# Crystals that contain iodine: elastic constant C12, elastic constant C33, band gap and effective electron mass

I used SIESTA 5.4.2 with PBE to calculate the elastic constant C12, elastic constant C33, band gap and effective electron mass of 7 crystals that contain iodine, and the table lists the results.

| crystal | structure | C12 (GPa) | C33 (GPa) | band gap (eV) | electron mass (mₑ) |
|---|---|---|---|---|---|
| K5ICl4 | P4/mmm | 11.69 | 41.56 | 3.965 | 0.44 |
| Rb5ICl4 | P4/mmm | 10.15 | 34.67 | 4.036 | 0.42 |
| Cs5ICl4 | P4/mmm | 7.90 | 28.03 | 4.271 | 0.40 |
| Cs4In3TlI8 | P-3m1 | 10.47 | 19.59 | 2.523 | 0.39 |
| Cs4InTl3I8 | P-3m1 | 10.40 | 19.93 | 2.668 | 0.39 |
| KTlI2 | P-3m1 | 13.67 | 25.28 | 3.065 | 0.36 |
| Cs3Rb2I3Br2 | I4/mmm | 15.09 | 32.50 | 3.817 | 0.35 |

As a tendency, the band gap and the elastic constant C33 rise together: the crystals whose band gap is larger are mostly those whose elastic constant C33 is higher. The tendency does not hold for Cs5ICl4 and K5ICl4. The band gap is 4.271 eV for Cs5ICl4 and 3.965 eV for K5ICl4, so it is larger for Cs5ICl4, whereas the elastic constant C33 of Cs5ICl4 (28.03 GPa) is lower than that of K5ICl4 (41.56 GPa). K5ICl4 has the highest elastic constant C33 in the table, at 41.56 GPa, while Cs4In3TlI8 has the lowest, at 19.59 GPa. The mean elastic constant C33 is 21.60 GPa for the 3 crystals that contain thallium and 34.19 GPa for the others. The elastic constant C33 decreases steadily along K5ICl4 41.56 GPa, Rb5ICl4 34.67 GPa, Cs5ICl4 28.03 GPa, where only one element changes, descending one group.